The table below lists the outward shift of the neighbours and maximum shift of a host atom of 15 point defects in crystals that contain copper, all calculated with PBE in VASP.

```
crystal,crystal structure,defect,mean outward shift of neighbours (Å),max. shift of a host atom (Å)
GaCuS2,P3m1,"S vacancy (next to 3 Cu and 1 Ga), −4.5% biaxial strain in the (0001) plane, cell of 35 atoms",-0.683,0.8
Cu2HgSiTe4,I-42m,"Cu-on-Hg antisite, cell of 32 atoms",-0.212,0.2
InCuSe2,P3m1,"Cu-on-In antisite, cell of 36 atoms",-0.192,0.2
Cu2ZnSnSe4,I-4,"Cu-on-Sn antisite, cell of 32 atoms",-0.184,0.2
In2CuAgSe4,I-4,"Ag vacancy, cell of 31 atoms",-0.171,0.2
Al8Cu3Rh,C2,"Cu vacancy (next to 8 Al and 2 Cu), cell of 35 atoms",-0.052,0.1
Al6Cu,C2/m,"Al vacancy (next to 11 Al and 1 Cu), cell of 27 atoms",-0.051,0.1
YCu4Au,F-43m,"Y vacancy, cell of 23 atoms",-0.045,0.1
MgCu2,cubic Laves,"Cu-on-Mg antisite, cell of 24 atoms",-0.037,0.1
Cu,I4/mmm,"Cu vacancy, −0.8% biaxial strain in the (001) plane, cell of 26 atoms",-0.026,0.0
RbLiCu2Te2,P-3m1,"Te-on-Cu antisite, cell of 24 atoms",-0.023,0.5
Mg2Cu3Au,R-3m,"Cu vacancy, −0.75% biaxial strain in the (0001) plane, cell of 23 atoms",-0.017,0.1
AlCuO2,P6_3/mmc,"Al-on-Cu antisite, cell of 32 atoms",0.020,0.0
CoNiCu4,R-3m,"Cu-on-Ni antisite, cell of 24 atoms",0.028,0.0
AlGaCu2O4,P-3m1,"Ga-on-Al antisite, cell of 32 atoms",0.058,0.1
```

The outward shift of the neighbours is largest for the Ga-on-Al antisite in AlGaCu2O4 (0.058 Å) and smallest for the S vacancy in GaCuS2 (−0.683 Å). On the whole, the maximum shift of a host atom is smaller in crystals whose outward shift of the neighbours is larger, although not in every case. A counterexample is provided by the Te-on-Cu antisite in RbLiCu2Te2 and the Cu vacancy in Al8Cu3Rh. With an outward shift of the neighbours of −0.023 Å, the Te-on-Cu antisite in RbLiCu2Te2 lies above the Cu vacancy in Al8Cu3Rh at −0.052 Å, but its maximum shift of a host atom, at 0.5 Å, is larger than the 0.1 Å found for the Cu vacancy in Al8Cu3Rh. The pair of the Ga-on-Al antisite in AlGaCu2O4 and the Cu vacancy in Cu also runs against the trend. The outward shift of the neighbours of the Ga-on-Al antisite in AlGaCu2O4 is larger, at 0.058 Å compared with −0.026 Å for the Cu vacancy in Cu, but its maximum shift of a host atom of 0.1 Å is larger than the 0.0 Å found for the Cu vacancy in Cu.